The table below lists the transverse speed of sound, Young's modulus and elastic constant C12 of 10 crystals that contain germanium. All values were calculated with MACE-MPA-0+D3(BJ) in MACE.

| crystal | transverse speed of sound (km/s) | Young's modulus (GPa) | C12 (GPa) |
|---|---|---|---|
| HfGe2SnO8 (I-4) | 3.22 | 208 | 165.84 |
| ZrGeO4 (P-42_1m) | 4.06 | 238 | 164.78 |
| GeO2 (rutile) | 4.71 | 333 | 159.09 |
| Si3Ge3N8 (R3) | 5.05 | 303 | 145.09 |
| MgGeN2 (R-3m) | 4.89 | 317 | 135.90 |
| Mg2SiGeO6 (R3) | 5.09 | 282 | 135.28 |
| SiGe5N8 (R-3m) | 5.27 | 408 | 99.56 |
| ScNbSiGeO8 (I-4m2) | 4.14 | 209 | 95.37 |
| Mg3ZnGe2O8 (P-3m1) | 3.26 | 124 | 92.81 |
| Zn4Si3GeSb8 (P-4) | 1.84 | 49 | 52.60 |

Among these crystals, Zn4Si3GeSb8 had the lowest Young's modulus (49 GPa) and SiGe5N8 the highest (408 GPa). A tendency was apparent for the Young's modulus to be higher in crystals whose transverse speed of sound was higher.

A comparison of Mg2SiGeO6 and GeO2 gave a contrary result: Mg2SiGeO6 had a higher transverse speed of sound (5.09 km/s, against 4.71 km/s for GeO2), but its Young's modulus was lower (282 GPa, against 333 GPa). A mean Young's modulus of 343 GPa was found for the 3 crystals that contain nitrogen, and one of 206 GPa for the rest.